Log entry: bulk modulus, effective electron mass and density of crystals of space group P3m1

This entry collects bulk modulus, effective electron mass and density of 11 crystals of space group P3m1. We calculated everything with PBEsol, using VASP.

```
crystal,bulk modulus (GPa),electron mass (mₑ),density (g/cm³)
Mg2HgTe2Se,40.3,0.06,5.2
Zn2TeSe,56.2,0.09,5.6
Mg2HgTe2S,41.6,0.09,4.9
MgZn2CdSe4,55.8,0.10,4.9
MgZn2TeS2,59.3,0.15,4.1
MgBeHgS3,64.9,0.19,4.5
Mg2AsCl,46.5,0.19,2.9
LiGaS2,42.9,0.19,3.0
CuSbS2,81.8,0.22,5.2
Si3PbC4,179.5,0.34,5.8
YBiO3,132.9,0.50,8.0
```

- Roughly speaking, effective electron mass follows bulk modulus: a higher bulk modulus mostly goes with a larger effective electron mass.
- Not every pair follows it. For Zn2TeSe the bulk modulus is 56.2 GPa and for LiGaS2 it is 42.9 GPa, but the effective electron mass of Zn2TeSe (0.09 mₑ) is smaller than that of LiGaS2 (0.19 mₑ).
- Likewise for MgZn2TeS2 and Mg2AsCl: with 59.3 GPa against 46.5 GPa, MgZn2TeS2 has the higher bulk modulus, yet MgZn2TeS2 is the one whose effective electron mass is smaller (0.15 mₑ vs. 0.19 mₑ).
- The bulk modulus of Si3PbC4 is highest in the table at 179.5 GPa, while that of Mg2HgTe2Se is lowest at 40.3 GPa.